Below are the calculated bulk modulus and estimated Vickers hardness of 10 crystals that contain phosphorus. All values were obtained with PBE in the unnamed code.

| crystal | structure | bulk modulus (GPa) | estimated Vickers hardness (GPa) |
|---|---|---|---|
| AlIn2Sb2P | P3m1 | 46.20 | 4 |
| In2PN | P3m1 | 76.44 | 5 |
| Ga7Sb3As3P | P1 | 52.44 | 5 |
| AlGaIn2AsP3 | Cm | 65.40 | 6 |
| Ga2In2AsP3 | Cmm2 | 63.59 | 6 |
| Al6SbAs3P2 | Cm | 67.83 | 6 |
| Ga6Sb2AsP3 | C2 | 60.70 | 6 |
| Ga2PN | P3m1 | 100.77 | 8 |
| AlGaPN | P222_1 | 111.64 | 10 |
| AlBP2 | P3m1 | 102.50 | 11 |

The highest bulk modulus in the table belongs to AlGaPN, at 111.64 GPa. The lowest bulk modulus belongs to AlIn2Sb2P, at 46.20 GPa. In most cases, a higher estimated Vickers hardness goes with a higher bulk modulus. The tendency does not hold for Ga2In2AsP3 and In2PN. The estimated Vickers hardness of Ga2In2AsP3 is higher, 6 GPa against 5 GPa, but its bulk modulus, 63.59 GPa, is lower than that of In2PN, 76.44 GPa.